The table lists 10 crystals of space group Cm with their density, minimum direct gap and volume per atom. All values were calculated with PBE in the unnamed code.

| crystal | density (g/cm³) | minimum direct gap (eV) | volume per atom (Å³) |
|---|---|---|---|
| MgHfO3 | 7.55 | 3.7 | 11.034 |
| ZrTi3O8 | 3.89 | 3.0 | 12.902 |
| ScZn2Al3O8 | 4.33 | 2.8 | 10.545 |
| Sc2AlGaInN5 | 5.61 | 2.0 | 10.992 |
| Al2B3P2N3 | 3.09 | 1.6 | 10.221 |
| YGa3N4 | 5.50 | 1.5 | 13.371 |
| ZrWN2O2 | 7.24 | 1.4 | 12.803 |
| Al3InSb2P2 | 3.92 | 0.9 | 26.537 |
| ZnSiO3 | 4.26 | 0.8 | 11.024 |
| AlIn3B2P6 | 4.00 | 0.6 | 20.009 |

Of all entries, MgHfO3 has the highest density (7.55 g/cm³). At the other end stands Al2B3P2N3, with 3.09 g/cm³. For these crystals, the minimum direct gap and the density appear to be unrelated. The 3 crystals that contain phosphorus have a mean density of 3.67 g/cm³. For the others, the mean is 5.48 g/cm³.